Using SevenNet at the SevenNet-l3i5 level, we obtained the density and volume per atom of 11 crystals that contain gallium, as listed below. The mean atomic mass is not a calculated quantity but follows directly from the chemical formula.

| crystal | structure | density (g/cm³) | mean atomic mass (u) | volume per atom (Å³) |
|---|---|---|---|---|
| Ga4In2Sb4AsP | Pm | 5.247 | 91.8 | 29.046 |
| AlGa2In3N6 | Cm | 6.037 | 49.6 | 13.637 |
| Ga2InP3 | Cm | 4.249 | 57.9 | 22.613 |
| AlGa3Sb4 | Pc | 5.056 | 90.4 | 29.691 |
| AlGa4SbAsP3 | Cm | 4.313 | 59.5 | 22.925 |
| GaInTe2 | I222 | 5.810 | 109.9 | 31.421 |
| GaInSe2 | P4/mmm | 5.911 | 85.6 | 24.052 |
| MnGa2O4 | spinel | 5.429 | 36.9 | 11.291 |
| Al2Ga4As3P3 | P3m1 | 4.059 | 54.2 | 22.177 |
| GaP | R-3m | 3.989 | 50.3 | 20.960 |
| Nb2GaC | P6_3/mmc | 7.527 | 66.9 | 14.757 |

A larger volume per atom is, for most entries, accompanied by a higher mean atomic mass. For Ga2InP3 and Nb2GaC, the trend does not hold: the volume per atom is 22.613 Å³ for Ga2InP3 and 14.757 Å³ for Nb2GaC, whereas the mean atomic mass is 57.9 u and 66.9 u, respectively, so the mean atomic mass of Ga2InP3 is lower. A mean volume per atom of 27.221 Å³ is found for the 3 crystals that contain antimony, and one of 20.113 Å³ for all others.